## Table of density of states near the Fermi level and substitution energy for point defects in crystals that contain indium

The table lists the density of states near the Fermi level and substitution energy of 13 point defects in crystals that contain indium, calculated with PBEsol in VASP.

```
crystal     crystal structure                      defect  DOS within 0.4 eV of the Fermi level (states/eV per atom)  substitution energy (eV)
InAuTe2                   R3m  Ag-doped, cell of 28 atoms                                                      0.223                     -0.07
In3Ni2                  P-3m1  Pb-doped, cell of 30 atoms                                                      0.339                      0.69
ScZr2InN4                 R3m  Cd-doped, cell of 32 atoms                                                      0.188                      0.10
InBSbN                    R3m   S-doped, cell of 28 atoms                                                      0.145                      0.27
InH2F                  P4/mmm   S-doped, cell of 32 atoms                                                      0.108                      4.06
Ba2MgInGe2               Pmm2  Cd-doped, cell of 24 atoms                                                      0.473                     -0.08
In2BP2N                  P3m1  Ge-doped, cell of 24 atoms                                                      0.144                      0.11
Ca2Mg3In                 R-3m  Au-doped, cell of 24 atoms                                                      0.598                     -1.12
Al3InAs4               I4/mmm  Cd-doped, cell of 32 atoms                                                      0.423                      0.74
GaIn2AsN2                Imm2  Si-doped, cell of 30 atoms                                                      0.111                      0.44
CaIn2Si2                 Cmm2  As-doped, cell of 30 atoms                                                      0.205                     -0.78
Al3InC3                 P-6m2  As-doped, cell of 28 atoms                                                      0.244                     -1.12
InPt3              Cu3Au type  Cd-doped, cell of 32 atoms                                                      0.687                      0.86
```

The density of states near the Fermi level and the substitution energy do not appear to be related in any consistent way here. Defect energies are given for neutral defects, with atoms exchanged with the pure elements.